**Calculated minimum direct gaps for crystals that contain sulfur**

For 6 crystals that contain sulfur I give here the minimum direct gaps. The values come from my own calculations with M06, run in VASP 6.6.1. The structures used here had been relaxed beforehand with r2SCAN, not with the method of the calculations themselves. I did not calculate the mean atomic mass: it follows from the formula alone.

\begin{tabular}{lrr}
\hline
crystal & minimum direct gap (eV) & mean atomic mass (u) \\
\hline
CdHg2SeS2 (Cmc2\_1) & 1.5 & 109.4 \\
InCuSeS (P-4) & 1.4 & 72.3 \\
CdS (wurtzite) & 2.7 & 72.2 \\
Zn2CdSeS2 (Cmc2\_1) & 3.2 & 64.4 \\
Mg2CdSeS2 (Cmc2\_1) & 4.1 & 50.7 \\
CuBSeS (P-4) & 3.5 & 46.3 \\
\hline
\end{tabular}

The minimum direct gap ranges from 1.4 eV for InCuSeS to 4.1 eV for Mg2CdSeS2. On the whole, the mean atomic mass is lower where the minimum direct gap is larger. The tendency does not hold for CdHg2SeS2 and InCuSeS: with 1.5 eV the minimum direct gap of CdHg2SeS2 is larger than the 1.4 eV of InCuSeS, while the mean atomic mass of CdHg2SeS2, 109.4 u, is higher than that of InCuSeS, 72.3 u.